**Films that contain nitrogen: electron affinity and surface energy**

For this part of the report, 15 films that contain nitrogen were calculated with r2SCAN in the unnamed code, and their electron affinity and surface energy are given in the table.

```json
[
  {"crystal": "Sr2NF(001)", "crystal structure": "Fd-3m", "film": "5.3 Å", "electron affinity (eV)": 1.5, "surface energy (J/m²)": 0.5},
  {"crystal": "ZrZnN2(11-20)", "crystal structure": "P3m1", "film": "9.8 Å", "electron affinity (eV)": 1.9, "surface energy (J/m²)": 1.6},
  {"crystal": "Sc5AlN6(100)", "crystal structure": "C2/m", "film": "6.6 Å", "electron affinity (eV)": 2.5, "surface energy (J/m²)": 1.2},
  {"crystal": "Sc4InN5(110)", "crystal structure": "I4/mmm", "film": "6.8 Å", "electron affinity (eV)": 2.6, "surface energy (J/m²)": 1.3},
  {"crystal": "MgSiN2(11-20)", "crystal structure": "P3m1", "film": "10.8 Å", "electron affinity (eV)": 2.6, "surface energy (J/m²)": 0.9},
  {"crystal": "Lu2YN3(010)", "crystal structure": "Immm", "film": "7.2 Å", "electron affinity (eV)": 2.7, "surface energy (J/m²)": 1.3},
  {"crystal": "YSc4N5(100)", "crystal structure": "C2/m", "film": "9.4 Å", "electron affinity (eV)": 2.9, "surface energy (J/m²)": 3.1},
  {"crystal": "Sc4AlN5(010)", "crystal structure": "Immm", "film": "8.9 Å", "electron affinity (eV)": 3.0, "surface energy (J/m²)": 1.2},
  {"crystal": "YAlInN3(11-20)", "crystal structure": "P3m1", "film": "4.8 Å", "electron affinity (eV)": 3.4, "surface energy (J/m²)": 2.1},
  {"crystal": "In2PN(11-20)", "crystal structure": "P3m1", "film": "3.9 Å", "electron affinity (eV)": 3.7, "surface energy (J/m²)": 0.5},
  {"crystal": "ZnMoN2(11-20)", "crystal structure": "P6_3/mmc", "film": "5.8 Å", "electron affinity (eV)": 3.8, "surface energy (J/m²)": 2.7},
  {"crystal": "Al3InN4(11-20)", "crystal structure": "P3m1", "film": "4.8 Å", "electron affinity (eV)": 3.9, "surface energy (J/m²)": 2.0},
  {"crystal": "Ga5AsP3N(100)", "crystal structure": "Imm2", "film": "3.8 Å", "electron affinity (eV)": 4.3, "surface energy (J/m²)": 0.6},
  {"crystal": "AlGaPN(11-20)", "crystal structure": "R3m", "film": "8.6 Å", "electron affinity (eV)": 4.4, "surface energy (J/m²)": 0.4},
  {"crystal": "AlInSbN(11-20)", "crystal structure": "P3m1", "film": "5.8 Å", "electron affinity (eV)": 4.8, "surface energy (J/m²)": 0.4}
]
```

Averaged over the 3 crystals that contain yttrium, the surface energy was 2.2 J/m². For the other crystals it was 1.1 J/m². Across the table, the surface energy did not follow the electron affinity in any clear way.